# Data on films with (110) faces: surface energy and mean nearest-neighbour distance

Calculations with PBEsol in the unnamed code gave the surface energy and mean nearest-neighbour distance listed here for 10 films with (110) faces.

```
crystal       crystal structure    film  surface energy (J/m²)  mean nearest-neighbour distance (Å)
TiNiGe(110)        half-Heusler   5.9 Å                    2.4                                 2.36
In(110)                     bcc   7.9 Å                    0.4                                 3.21
CrAl(110)                P4/nmm  12.6 Å                    2.1                                 2.42
InAs(110)           zinc blende  12.9 Å                    0.5                                 2.62
TaNbC2(110)              P4/mmm   8.9 Å                    1.8                                 2.13
ZrC(110)              rock salt   9.9 Å                    3.5                                 2.23
CdSiBi2(110)              I-42d   6.9 Å                    0.4                                 2.71
Cd2SeS(110)              P4/mmm  11.0 Å                    0.3                                 2.68
Mg3ZnO4(110)             P4/mmm   6.3 Å                    0.9                                 2.10
BeSnSb2(110)              I-42d  14.9 Å                    0.7                                 2.52
```

Where the surface energy is higher, the mean nearest-neighbour distance is mostly smaller. TiNiGe(110) and Mg3ZnO4(110) go against this tendency. The surface energy of TiNiGe(110) is higher (2.4 J/m² against 0.9 J/m²), yet its mean nearest-neighbour distance is larger: 2.36 Å against 2.10 Å.